Using r2SCAN as implemented in the unnamed plane-wave code, the change in volume per atom and distance to the site's neighbours of 17 selenium-doped crystals that contain oxygen were calculated. The results are shown below.

```
crystal	crystal structure	defect	change in volume (%)	mean distance to neighbours (Å)
Ba3SrTa2O9	P6_3/m	Se-doped, cell of 30 atoms	3.23	2.804
Sr3MoO6	P2_1/c	Se-doped, cell of 40 atoms	3.38	2.645
Ti4Bi2O11	C2/m	Se-doped, cell of 34 atoms	7.51	2.510
Nb4O5	P4_2/nmc	Se-doped, cell of 36 atoms	3.49	2.436
NbO	Pm-3m	Se-doped, cell of 24 atoms	5.45	2.413
LiNbO2	P6_3/mmc	Se-doped, cell of 32 atoms	6.35	2.392
Li7TaO6	R3	Se-doped, cell of 56 atoms	4.41	2.383
SrAl4O7	C2/c	Se-doped, cell of 24 atoms	4.96	2.373
ZnWO4	P2/c	Se-doped, cell of 24 atoms	26.90	2.357
AlAgO2	R-3m	Se-doped, cell of 52 atoms	3.47	2.348
Ba3ZnN2O	P4/mmm	Se-doped, cell of 28 atoms	4.66	2.217
Bi2SiO5	Cmc2_1	Se-doped, cell of 32 atoms	6.80	2.192
Ni2SiO4	spinel	Se-doped, cell of 28 atoms	6.44	2.182
Mg2GeO4	spinel	Se-doped, cell of 56 atoms	3.57	2.179
BiFeO3	R3c	Se-doped, cell of 40 atoms	3.83	2.118
InCuO2	R-3m	Se-doped, cell of 28 atoms	4.90	2.105
PbTiO3	P4mm	Se-doped, cell of 40 atoms	2.61	2.035
```

The distance to the site's neighbours does not follow the change in volume per atom in any clear way here. Among these crystals, Se-doped ZnWO4 has the largest change in volume per atom, at 26.90 %, and Se-doped PbTiO3 the smallest, at 2.61 %.